## Computed Fermi velocity, density and mean nearest-neighbour distance, crystals that contain mercury

The data set covers 19 crystals that contain mercury. Their Fermi velocity, density and mean nearest-neighbour distance are computed values, from PBEsol calculations run in the unnamed plane-wave code.

```
crystal,mean Fermi velocity (×10⁵ m/s),density (g/cm³),mean nearest-neighbour distance (Å)
InHg (R-3m),13.0,10.69,3.0160
HgTe (rock salt),8.6,10.07,3.0024
CaHg (CsCl type),7.9,7.77,3.2208
HgAsSe2 (R-3m),7.6,8.08,2.7717
HgSe (I4/mmm),7.4,10.07,2.8030
HgSbSe2 (R-3m),7.3,8.05,2.9017
HgPbSeS (P4/mmm),7.2,8.85,2.8322
CdHgTeS (P4/mmm),7.2,8.26,2.8565
HgGeTeS (P4/mmm),7.2,7.60,2.8295
Hg2TeS (P4/mmm),7.0,9.74,2.8673
Hg2TeS (R-3m),6.1,9.85,2.8234
HgS (rock salt),5.8,9.53,2.7262
ZnHgSe2 (R-3m),5.1,8.57,2.6927
LuHg (CsCl type),4.9,13.48,3.1091
HgGeSb2 (R3m),4.9,6.79,2.6854
Hg2C (antifluorite),4.6,13.14,2.5694
TiHgPt2 (Heusler),4.6,16.31,2.7641
MnNi2Hg (Heusler),4.2,11.70,2.5808
HgSe (P6_3/mmc),2.6,8.32,2.6240
```

Crystals with a higher Fermi velocity generally also have a larger mean nearest-neighbour distance, although the pattern is not without exceptions. The trend does not hold for HgAsSe2 and LuHg. Although HgAsSe2 has the higher Fermi velocity of the two (7.6 ×10⁵ m/s versus 4.9 ×10⁵ m/s), its mean nearest-neighbour distance of 2.7717 Å is smaller than that of LuHg (3.1091 Å). HgSe (I4/mmm) and Hg2TeS (P4/mmm) also run against the trend. At 7.4 ×10⁵ m/s, the Fermi velocity of HgSe (I4/mmm) is higher than that of Hg2TeS (P4/mmm), which is 7.0 ×10⁵ m/s. Even so, HgSe (I4/mmm) has the smaller mean nearest-neighbour distance: 2.8030 Å, compared with 2.8673 Å for Hg2TeS (P4/mmm). The highest Fermi velocity in the table belongs to InHg (13.0 ×10⁵ m/s), and the lowest to HgSe (P6_3/mmc) (2.6 ×10⁵ m/s).

The calculations say nothing about whether all of these crystals can be made. Some have only ever been proposed in theory.